## Calculated density, shear modulus and elastic constant C11: crystals that contain phosphorus

This table covers 14 crystals that contain phosphorus. For each crystal it gives density, shear modulus and elastic constant C11, as calculated with MACE-MPA-0 in MACE.

```
crystal,structure,density (g/cm³),shear modulus (GPa),C11 (GPa)
BaLiP,P-62m,3.787,11.21,43.3
Ba4BiPO,I4mm,5.370,15.99,56.4
Ba3ZnP2Se,P4/mmm,4.191,18.58,64.9
In4As3P,P-43m,5.140,22.53,74.2
In6SbAs4P,R3,5.258,21.49,79.7
Al4SbAs2P,R3m,3.559,33.13,124.7
Al5SbP4,I-4,2.846,42.07,134.4
Al3Ga3AsP5,P3m1,3.372,42.17,142.8
AlGa4P5,R3m,3.667,41.53,145.9
GaAlP2,P-4m2,3.163,42.91,155.3
NiP4C3,I-42m,3.993,27.60,160.8
Cu4AsP,P4mm,7.206,25.56,166.2
Hf4BiAsP2,P-6m2,10.953,72.34,193.2
Al3PN2,P3m1,2.859,65.41,218.5
```

The shear modulus ranges from 11.21 GPa for BaLiP to 72.34 GPa for Hf4BiAsP2. The table shows a tendency. As the elastic constant C11 grows, the shear modulus mostly grows as well. The tendency fails for Cu4AsP and Al5SbP4. The elastic constant C11 is 166.2 GPa for Cu4AsP and 134.4 GPa for Al5SbP4. The shear modulus is 25.56 GPa for Cu4AsP and 42.07 GPa for Al5SbP4, so that of Cu4AsP is lower. In the table, 3 crystals contain barium. Their mean shear modulus is 15.26 GPa, against 39.70 GPa for the rest. Some crystals in this set exist only on paper. Calculations of this kind cannot tell which ones can be made.